## Calculated defect formation energy and maximum gap near the Fermi level of point defects in crystals that contain iodine

Below you will find 10 point defects in crystals that contain iodine. Their defect formation energy and maximum gap near the Fermi level were computed with PBE in VASP.

```
crystal      crystal structure                                                                      defect  defect formation energy (eV)  max. gap near the Fermi level (eV)
CsRbK2I2Br2              I-4m2                          K vacancy (next to 4 Br and 2 I), cell of 31 atoms                          4.19                                3.98
Cs2HfI6                  Fm-3m                                                Cs vacancy, cell of 35 atoms                          3.99                                2.20
Li2HgI4                  P-42m                                                Li vacancy, cell of 27 atoms                          3.29                                1.51
Li2ICl                    R-3m                                                 I vacancy, cell of 27 atoms                          3.17                                2.03
CsI                  CsCl type                                           Cs interstitial, cell of 33 atoms                          2.51                                3.57
Na3ICl2                  P-3m1  H interstitial, +2.4% biaxial strain in the (0001) plane, cell of 25 atoms                          2.25                                1.30
AgBiAsI                    R3m                                          Bi-on-I antisite, cell of 28 atoms                          1.56                                0.24
LiPbIO                    C2/m                                            I interstitial, cell of 25 atoms                          1.09                                1.80
AgI                      I-4m2         Ag vacancy, +3% biaxial strain in the (001) plane, cell of 31 atoms                          0.67                                1.46
Cs2SnI6                  Fm-3m                                           Sn interstitial, cell of 37 atoms                         −0.69                                0.78
```

Crystals with a higher defect formation energy tend to have a larger maximum gap near the Fermi level as well, though not in every case. The tendency does not hold for the Li vacancy in Li2HgI4 and the Cs interstitial in CsI. The defect formation energy of the Li vacancy in Li2HgI4 is 3.29 eV and that of the Cs interstitial in CsI is 2.51 eV, but the maximum gap near the Fermi level of the Li vacancy in Li2HgI4 (1.51 eV) is smaller than that of the Cs interstitial in CsI (3.57 eV). Likewise, the H interstitial in Na3ICl2 and the I interstitial in LiPbIO do not follow the pattern. Although the defect formation energy of the H interstitial in Na3ICl2 (2.25 eV) is higher than that of the I interstitial in LiPbIO (1.09 eV), the maximum gap near the Fermi level of the H interstitial in Na3ICl2 (1.30 eV) is smaller than that of the I interstitial in LiPbIO (1.80 eV).

For the defect energies, atoms are exchanged with the pure elements, and the defects are neutral.